We ran PBEsol calculations in Quantum ESPRESSO 7.5 for 7 films with (100) faces. The table shows the resulting surface energy and electron affinity.

```
crystal	crystal structure	film	surface energy (J/m²)	electron affinity (eV)
KHF2(100)	I4/mcm	8.4 Å	0.2	1.42
Ga2InSb3(100)	Imm2	6.6 Å	0.5	4.58
Al5As4P(100)	Imm2	4.0 Å	0.7	3.78
CuAgO(100)	P4_322	13.2 Å	0.8	5.39
AlB2PN2(100)	Imm2	6.7 Å	0.9	4.14
Si5Ge4C(100)	Imm2	3.7 Å	0.9	4.38
ZrO2(100)	P4_2/nmc	10.8 Å	1.2	2.36
```

Of all entries, CuAgO(100) has the largest electron affinity, 5.39 eV. KHF2(100) has the smallest one, 1.42 eV. The surface energy does not follow the electron affinity in any obvious way.